# Computed lattice parameters a across crystals with the cubic perovskite structure

Runs with RPBE in VASP give the lattice parameters a of 7 crystals with the cubic perovskite structure shown below. Unlike the other values, the mean atomic mass follows directly from the formula.

\begin{tabular}{lrr}
\hline
crystal & a (Å) & mean atomic mass (u) \\
\hline
SrVO3 & 3.905 & 37.3 \\
BaTiO3 & 4.068 & 46.6 \\
KFeF3 & 4.242 & 30.4 \\
BaZrO3 & 4.269 & 55.3 \\
CsCaF3 & 4.689 & 46.0 \\
CsPbCl3 & 5.854 & 89.3 \\
CsSnI3 & 6.442 & 126.5 \\
\hline
\end{tabular}

As a rule, where the mean atomic mass is higher, the lattice parameter a is larger too. Compare SrVO3 with KFeF3: the mean atomic mass of SrVO3 is higher at 37.3 u (against 30.4 u), but its lattice parameter a of 3.905 Å is smaller than the 4.242 Å of KFeF3.

The lattice parameter a is largest for CsSnI3, at 6.442 Å, and smallest for SrVO3, at 3.905 Å. Crystals that contain caesium (3 in the table) average 5.662 Å in lattice parameter a, against 4.121 Å for the others.